Below are the maximum atomic spin moment and density of states near the Fermi level of 16 crystals that contain manganese. They were calculated with revPBE. The program was FLEUR. Before these calculations, the structures were relaxed with another method. That method was PBEsol.

<table>
<tr><th>crystal</th><th>max. spin moment of an atom (μB)</th><th>DOS within 0.2 eV of the Fermi level (states/eV per atom)</th></tr>
<tr><td>MnCo2Ge (Heusler)</td><td>3.0</td><td>0.312</td></tr>
<tr><td>MnZn (CsCl type)</td><td>2.8</td><td>0.484</td></tr>
<tr><td>MnCuCl4 (Cmmm)</td><td>4.1</td><td>0.491</td></tr>
<tr><td>MnCoSe (half-Heusler)</td><td>3.3</td><td>0.557</td></tr>
<tr><td>MnAlFePt (F-43m)</td><td>2.9</td><td>0.571</td></tr>
<tr><td>TaMnSi2Pb2 (C2/m)</td><td>3.7</td><td>0.579</td></tr>
<tr><td>MnFeNi3Pt3 (Pmm2)</td><td>3.5</td><td>0.659</td></tr>
<tr><td>Mn3GaN (Pm-3m)</td><td>1.0</td><td>0.661</td></tr>
<tr><td>MnFeNi3Pd3 (Pmm2)</td><td>3.6</td><td>0.688</td></tr>
<tr><td>SrMnPb2 (P4/nmm)</td><td>3.7</td><td>0.696</td></tr>
<tr><td>Mn3Ga (I4/mmm)</td><td>2.7</td><td>0.802</td></tr>
<tr><td>V3Mn3Sn2 (P-6m2)</td><td>1.6</td><td>0.893</td></tr>
<tr><td>MnFeNi6 (Pmm2)</td><td>3.0</td><td>0.962</td></tr>
<tr><td>MnCoCuPt (Pmmm)</td><td>3.3</td><td>0.971</td></tr>
<tr><td>MnAlFeCo (F-43m)</td><td>2.3</td><td>0.993</td></tr>
<tr><td>MnCoNi5Os (Pmm2)</td><td>3.3</td><td>1.165</td></tr>
</table>

The maximum atomic spin moment ranges from 1.0 μB for Mn3GaN to 4.1 μB for MnCuCl4. The maximum atomic spin moment does not follow the density of states near the Fermi level in any clear way here.